Calculations with MACE-MPA-0 in MACE were carried out for 11 point defects in crystals that contain titanium. The table gives the resulting defect formation energy and maximum shift of a host atom.

| crystal | crystal structure | defect | defect formation energy (eV) | max. shift of a host atom (Å) |
|---|---|---|---|---|
| Ba2HfTiO6 | Amm2 | Ba vacancy, cell of 29 atoms | 8.1 | 0.10 |
| Ti2O | CdI2 type | O vacancy, cell of 26 atoms | 5.3 | 0.02 |
| BaTiO3 | P4mm | O vacancy (2-fold site), cell of 39 atoms | 4.5 | 0.22 |
| TiIrO4 | Cmmm | O vacancy (next to 2 Ir and 1 Ti), cell of 23 atoms | 3.4 | 0.18 |
| TiTaWC3 | Imm2 | W vacancy, cell of 29 atoms | 3.3 | 0.10 |
| Zr2Ti3N5 | C2/m | Zr vacancy, cell of 29 atoms | 2.8 | 0.15 |
| Ba2TiTaO6 | P4/mmm | Ba vacancy, cell of 29 atoms | 2.2 | 0.26 |
| TiAl6Mo | C2/m | Al vacancy (next to 8 Al, 1 Mo and 3 Ti), cell of 23 atoms | 1.9 | 0.17 |
| TiTaAl4 | Amm2 | Ta vacancy, cell of 35 atoms | 1.3 | 0.13 |
| HfTiSi4 | P2_1/m | Hf-on-Ti antisite, cell of 24 atoms | 0.0 | 0.07 |
| Ti7WC4 | R3m | C interstitial, cell of 25 atoms | -1.8 | 0.07 |

No crystal in the table exceeds the maximum shift of a host atom of the Ba vacancy in Ba2TiTaO6, which is 0.26 Å, and none falls below that of the O vacancy in Ti2O, which is 0.02 Å. Sorting the crystals by maximum shift of a host atom does not bring out any consistent trend in the defect formation energy. Dividing the table into the 3 crystals that contain barium and the remainder gives mean maximum shifts of a host atom of 0.19 Å and 0.11 Å, respectively. Defect energies are stated for neutral defects, with atoms exchanged with the pure elements.